CP2K 2026.2 was used with PBE to calculate the density of states near the Fermi level and Fermi velocity of the 17 crystals that contain zinc tabulated below. The crystal structures had been relaxed beforehand with PBEsol, not with the method used for these calculations. Mean atomic masses are included for reference and are derived from the formulae, not from the calculations.

| crystal | structure | mean atomic mass (u) | DOS within 0.2 eV of the Fermi level (states/eV per atom) | mean Fermi velocity (×10⁵ m/s) |
|---|---|---|---|---|
| Mn2ZnAl | P4/mmm | 51 | 0.662 | 3.861 |
| MgZnAgSi | F-43m | 56 | 0.450 | 9.460 |
| ZnNiCu2 | P4/mmm | 63 | 0.277 | 6.363 |
| ZnCrSe2 | P3m1 | 69 | 0.390 | 3.017 |
| ZnCoAsBr | R3m | 70 | 0.353 | 3.505 |
| TiZn2Pd | P4/mmm | 71 | 0.792 | 3.442 |
| ZnAl2Pt | P-3m1 | 79 | 0.448 | 8.294 |
| LaMnZn2 | P4/mmm | 81 | 0.744 | 3.957 |
| ZnNiSb | half-Heusler | 82 | 0.372 | 8.517 |
| ZnCdNiSn | P3m1 | 89 | 0.519 | 7.603 |
| ZnHgSeO | P3m1 | 90 | 0.313 | 2.826 |
| LaZnGa | P-6m2 | 91 | 0.870 | 3.405 |
| MgZnAgPb | F-43m | 101 | 0.457 | 10.977 |
| ZnIrAs2 | R3m | 102 | 0.427 | 5.621 |
| ZnPtAs2 | R3m | 103 | 0.497 | 6.000 |
| Zr2ZnPt | P4mm | 111 | 0.596 | 4.285 |
| ZnAlW2 | P4/mmm | 115 | 0.652 | 5.415 |

Across these entries, mean atomic mass does not follow density of states near the Fermi level in any obvious way.